The table lists formation energy and shear modulus for 8 crystals that contain tantalum, calculated with PBEsol in the unnamed plane-wave code. These results do not tell whether every crystal here can be made, and some exist only on paper.

```
crystal              formation energy (eV/atom)  shear modulus (GPa)
TaCu (CsCl type)                           0.19                   42
TaW2CN2 (Amm2)                            −0.55                  236
Sc2TaNbRu4 (P4/nmm)                       −0.56                  105
LiTa2AgSe6 (R3)                           −0.57                   18
TaGaCd2P4 (Pmm2)                          −0.07                   18
ZrTa3Si2 (Fmm2)                           −0.64                  126
HfTaV2Ge2 (P4mm)                          −0.56                   64
TaW3C4 (Pm-3m)                            −0.03                  171
```

Sorting by formation energy gives no clear trend in shear modulus. Formation energy is almost the same for TaW2CN2 and HfTaV2Ge2, −0.55 eV/atom and −0.56 eV/atom, while shear modulus differs clearly: 236 GPa against 64 GPa. Formation energy is highest for TaCu (0.19 eV/atom) and lowest for ZrTa3Si2 (−0.64 eV/atom).